Effective electron mass, band gap and volume per atom of crystals of four elements

The following table contains calculated values of the effective electron mass, band gap and volume per atom for 11 crystals of four elements. The calculations were carried out in VASP with PBEsol.

| crystal | structure | electron mass (mₑ) | band gap (eV) | volume per atom (Å³) |
|---|---|---|---|---|
| CaYbMg4Bi4 | C2/m | 0.038 | 0.5 | 29.1 |
| La2TaAlO7 | Cmmm | 0.282 | 0.6 | 14.0 |
| LuY2ScO6 | I-42m | 0.391 | 1.7 | 13.8 |
| Ga2In2SiO8 | C2/m | 0.262 | 1.7 | 12.1 |
| Cs2CdHgBr6 | P-3m1 | 0.444 | 1.8 | 34.1 |
| Cs2LiInCl4 | P4mm | 0.565 | 2.9 | 34.3 |
| ScAlGaN3 | Cc | 1.121 | 3.1 | 11.9 |
| ZrSiN2O | Cc | 2.180 | 3.4 | 15.3 |
| Lu3Y3Ta2O14 | C2 | 1.186 | 3.4 | 12.9 |
| Y3Al4GaO12 | R3 | 0.499 | 3.6 | 10.0 |
| Li8SiGeO8 | Amm2 | 0.634 | 4.6 | 9.3 |

Crystals with a larger effective electron mass mostly have a larger band gap as well. ScAlGaN3 and Y3Al4GaO12 run against this tendency. Although ScAlGaN3 has the larger effective electron mass (1.121 mₑ, compared with 0.499 mₑ for Y3Al4GaO12), its band gap of 3.1 eV is smaller than the 3.6 eV of Y3Al4GaO12. Another deviation is observed for ZrSiN2O relative to Li8SiGeO8. The effective electron mass of ZrSiN2O is larger (2.180 mₑ versus 0.634 mₑ), whereas the band gap of ZrSiN2O, at 3.4 eV, is smaller than that of Li8SiGeO8, at 4.6 eV. In this set, the effective electron mass is largest for ZrSiN2O and smallest for CaYbMg4Bi4, with values of 2.180 mₑ and 0.038 mₑ.